## Carbon-doped crystals that contain boron and their calculated substitution energy and maximum gap near the Fermi level

The table lists the substitution energy and maximum gap near the Fermi level of 6 carbon-doped crystals that contain boron, calculated with PBEsol in Quantum ESPRESSO 7.5.

| crystal | crystal structure | defect | substitution energy (eV) | max. gap near the Fermi level (eV) |
|---|---|---|---|---|
| BN | zinc blende | C-doped, cell of 54 atoms | 4.7 | 4.0 |
| Al3B5N8 | Cm | C-doped, cell of 32 atoms | 4.3 | 1.7 |
| SiB3 | Imma | C-doped, cell of 32 atoms | 1.8 | 1.4 |
| Ca3BN3 | P4/mmm | C-doped, cell of 28 atoms | 3.3 | 1.2 |
| LaBN2 | P-1 | C-doped, cell of 24 atoms | 4.2 | 1.1 |
| Al3BAs4 | P3m1 | C-doped, cell of 32 atoms | 1.1 | 0.3 |

Substitution energy and maximum gap near the Fermi level broadly go together in this set, with a higher substitution energy usually matched by a larger maximum gap near the Fermi level. C-doped LaBN2 and C-doped SiB3 run against this tendency. The substitution energy of C-doped LaBN2 is higher (4.2 eV against 1.8 eV), yet its maximum gap near the Fermi level is smaller (1.1 eV against 1.4 eV). All defects are neutral, and their energies refer to atoms exchanged with the pure elements.